The table below lists the formation energy and volume per atom of 10 crystals that contain zirconium, all calculated with r2SCAN in GPAW.

| crystal | formation energy (eV/atom) | volume per atom (Å³) |
|---|---|---|
| Zr2SN2 (P-3m1) | -2.003 | 14.52 |
| ZrTiN2 (P4/mmm) | -1.865 | 10.91 |
| Zr2CN (P3m1) | -1.555 | 12.55 |
| ZrTa5CN5 (P3m1) | -1.205 | 10.91 |
| ZrWN2 (P-6) | -1.158 | 11.68 |
| ZrHf2C3 (P-3m1) | -1.115 | 12.72 |
| Zr2P2S (P-3m1) | -1.107 | 19.71 |
| Zr2HfTiSi4 (Pm) | -0.891 | 16.82 |
| ZrTi3Si4Ge4 (C2) | -0.446 | 15.55 |
| ZrTi2MoGe4 (C2/m) | -0.376 | 17.77 |

The 5 crystals that contain nitrogen have a mean volume per atom of 12.11 Å³, while the mean for the remaining crystals is 16.51 Å³. The volume per atom and the formation energy broadly rise together. Where the volume per atom is larger, the formation energy is usually higher too. Comparing Zr2SN2 with ZrTa5CN5 shows a departure from the tendency: Zr2SN2 has the larger volume per atom (14.52 Å³ versus 10.91 Å³) but the lower formation energy (-2.003 eV/atom versus -1.205 eV/atom).